Here are the mean nearest-neighbour distance and minimum direct gap of 7 films with (0001) faces. None of these values is taken from experiment: each comes from my own PBEsol calculation in GPAW.

```
crystal,crystal structure,film,mean nearest-neighbour distance (Å),minimum direct gap (eV)
Te(0001),–,"12 Å, Te at the surface",3.0425,0.5
Si3F(0001),–,"10 Å, H-capped, F at the surface",1.9844,1.0
GaAs(0001),R-3m,6.7 Å,2.3968,1.1
Si3Br(0001),–,"10 Å, H-capped, Br at the surface",2.2884,1.1
Si3Cl(0001),–,"10 Å, H-capped, Cl at the surface",2.2069,1.1
ZnSnO3(0001),R-3,4.7 Å,1.9253,2.5
Al2O3(0001),R-3c,8.7 Å,1.8040,4.9
```

Among these crystals, the minimum direct gap of Al2O3(0001) is largest, at 4.9 eV, while that of Te(0001) is smallest, at 0.5 eV. The mean nearest-neighbour distance and the minimum direct gap tend to move in opposite directions: where the mean nearest-neighbour distance is larger, the minimum direct gap is mostly smaller. One counterexample is GaAs(0001) compared with Si3F(0001). Its mean nearest-neighbour distance is larger (2.3968 Å versus 1.9844 Å), while its minimum direct gap is larger (1.1 eV versus 1.0 eV).